# Table of band gap and effective hole mass for crystals that contain indium

For 14 crystals that contain indium, the table gives the band gap and effective hole mass as calculated with HISS in the unnamed plane-wave code.

| crystal | band gap (eV) | hole mass (mₑ) |
|---|---|---|
| Sc2Al2InN5 (C2/m) | 3.67 | 0.59 |
| Al2GaIn2N5 (R3m) | 2.74 | 0.60 |
| InCuO2 (R-3m) | 2.68 | 2.28 |
| Y2Sc2InN5 (C2/m) | 2.31 | 0.64 |
| Al2GaIn2P5 (R3m) | 2.22 | 0.30 |
| GaInAg2TeSe3 (P1) | 1.60 | 0.31 |
| Zn3In3AsP2Te3 (Cm) | 1.59 | 0.21 |
| ZnInCuSe3 (Cm) | 1.48 | 0.34 |
| Zn3In3As2PTe3 (Cm) | 1.47 | 0.19 |
| Al2GaIn2As5 (R3m) | 1.42 | 0.20 |
| Al2GaIn2Sb5 (R3m) | 0.92 | 0.14 |
| MgGaInSe4 (R3m) | 0.83 | 0.55 |
| Al2GaInB2Sb6 (C2) | 0.63 | 0.17 |
| In6SbAs4P (P3m1) | 0.36 | 0.16 |

In the table, the largest effective hole mass belongs to InCuO2 (2.28 mₑ) and the smallest effective hole mass to Al2GaIn2Sb5 (0.14 mₑ). The crystals with a larger effective hole mass mostly also have a larger band gap. Against this tendency, MgGaInSe4 has a larger effective hole mass than Zn3In3AsP2Te3 (0.55 mₑ and 0.21 mₑ) and still a smaller band gap (0.83 eV and 1.59 eV).